Volume per atom and elastic constant C13 of crystals that contain cadmium

For each of 9 crystals that contain cadmium, the table gives volume per atom and elastic constant C13. These are r2SCAN results obtained with VASP.

| crystal | structure | volume per atom (Å³) | C13 (GPa) |
|---|---|---|---|
| CdHgO2 | R-3m | 16.645 | 81.4 |
| CdAg | WC type | 18.937 | 66.6 |
| CdGeP2 | I-42d | 22.468 | 58.6 |
| CdCuAgSiSe4 | I-4 | 23.968 | 52.0 |
| MgCd2Te3 | I-4m2 | 34.734 | 33.7 |
| In2CdS4 | I-4 | 26.171 | 27.0 |
| In2CdSe4 | I-4 | 29.399 | 25.0 |
| In2CdTe4 | I-4 | 36.391 | 20.4 |
| CsKCdSe2 | P-4m2 | 35.554 | 19.0 |

As a tendency, elastic constant C13 is lower in crystals whose volume per atom is larger. MgCd2Te3 and In2CdS4 depart from this. The volume per atom of MgCd2Te3 is larger (34.734 Å³ against 26.171 Å³), but its elastic constant C13 is higher (33.7 GPa against 27.0 GPa). Elastic constant C13 ranges from 19.0 GPa for CsKCdSe2 to 81.4 GPa for CdHgO2. Of the crystals listed, 3 contain indium. Their mean elastic constant C13 is 24.1 GPa, against 51.9 GPa for the others. Down one group, with the other element fixed, the elastic constant C13 decreases step by step: In2CdS4 27.0 GPa, In2CdSe4 25.0 GPa, In2CdTe4 20.4 GPa.